**Table of formation energy and minimum optical phonon frequency for crystals of space group Immm that contain silicon**

For 11 crystals of space group Immm that contain silicon, MACE-MPA-0 calculations in MACE 0.3.16 yield the formation energy and minimum optical phonon frequency shown in the table.

```
crystal     formation energy (eV/atom)  min. optical phonon at Γ (cm⁻¹)
Sc2AlSi2                       -0.6846                              144
Si2GeSnO8                      -2.1970                              138
Nb2CoSi2                       -0.6787                              116
Zr2AlSi2                       -0.7525                              110
SiGeSn2O8                      -1.9653                              103
SiSn3O8                        -1.9807                              103
SiGe2SnO8                      -1.9759                              103
Co3Ni2Si10                     -0.4604                               86
Co2Ni3Si10                     -0.4324                               83
SiSn3Se8                       -0.1093                             -120
SiSn3S8                        -0.1857                             -239
```

At 144 cm⁻¹, the minimum optical phonon frequency of Sc2AlSi2 is the highest in the set. SiSn3S8 has the lowest, -239 cm⁻¹. A higher formation energy usually goes with a lower minimum optical phonon frequency in this set. Compare Sc2AlSi2 and SiSn3O8. The formation energy of Sc2AlSi2 is higher, -0.6846 eV/atom against -1.9807 eV/atom, yet its minimum optical phonon frequency of 144 cm⁻¹ is higher than the 103 cm⁻¹ of SiSn3O8. Along SiSn3O8 103 cm⁻¹, SiSn3S8 -239 cm⁻¹, SiSn3Se8 -120 cm⁻¹, where only one element moves down its group, the minimum optical phonon frequency neither rises nor falls all the way. Read negative entries in this phonon table as imaginary frequencies. Where one appears, the structure does not hold as a stable form. The calculations say nothing about whether each of these crystals can be made. Some of them exist only on paper.